### Table of density and mean nearest-neighbour distance: crystals of space group R3m that contain phosphorus

This table holds calculated density and mean nearest-neighbour distance for 10 crystals of space group R3m that contain phosphorus. The calculations were done in UPET at the PET-OMat-S level. Unlike the other columns, the mean atomic mass is taken from the formula, not from the calculations.

```
crystal    density (g/cm³)  mean nearest-neighbour distance (Å)  mean atomic mass (u)
InHgPSe              6.226                                2.569                106.34
HfTi3P3C             6.025                                2.406                 53.38
In2PN                5.421                                2.298                 68.66
GaIn6As6P            5.175                                2.624                 88.51
Ga2PN                4.746                                2.089                 46.11
In7AsP6              4.696                                2.585                 76.04
AlIn3P4              4.123                                2.497                 61.92
BSbP2                4.109                                2.147                 48.63
Al3Ga4P7             3.277                                2.383                 41.19
Al2PN                2.701                                2.038                 24.74
```

The largest mean nearest-neighbour distance in the table belongs to GaIn6As6P, at 2.624 Å. The smallest belongs to Al2PN, at 2.038 Å. In most cases, the crystals with a larger mean nearest-neighbour distance are also those with a higher mean atomic mass. The tendency does not hold for HfTi3P3C and In2PN. With 2.406 Å against 2.298 Å, HfTi3P3C has the larger mean nearest-neighbour distance, but with 53.38 u against 68.66 u, its mean atomic mass is lower. The mean nearest-neighbour distance rises throughout the series Al2PN 2.038 Å, Ga2PN 2.089 Å, In2PN 2.298 Å, in which one element is taken from one row further down the same group each time.